**Computed values for crystals that contain neodymium: net spin moments per atom**

Calculations with PBEsol in FLEUR give the net spin moments per atom of 10 crystals that contain neodymium, collected in the table below. The mean atomic mass is not a calculated result. It follows directly from the formula.

| crystal | mean atomic mass (u) | net moment per atom (μB) |
|---|---|---|
| NdPt3 (Cu3Au type) | 182.4 | 0.649 |
| NdAu2Si2 (I4/mmm) | 118.9 | 0.684 |
| Nd3InN (Pm-3m) | 112.3 | 2.108 |
| Nd2BiO2 (I4/mmm) | 105.9 | 1.232 |
| Nd2TeS2 (P-3m1) | 96.0 | 1.200 |
| NdMg (P4/mmm) | 84.3 | 0.000 |
| Nd2SeO2 (P-3m1) | 79.9 | 1.200 |
| NdZn2Si2 (I4/mmm) | 66.2 | 0.730 |
| NdNi2Si2 (I4/mmm) | 63.6 | 0.667 |
| NdMn2Si2 (I4/mmm) | 62.1 | 1.269 |

Start with the extremes. Nd3InN has the largest net spin moment per atom in the table, at 2.108 μB. NdMg has the smallest, at 0.000 μB. In this table, knowing the mean atomic mass of a crystal tells you little about its net spin moment per atom. The two are not clearly linked.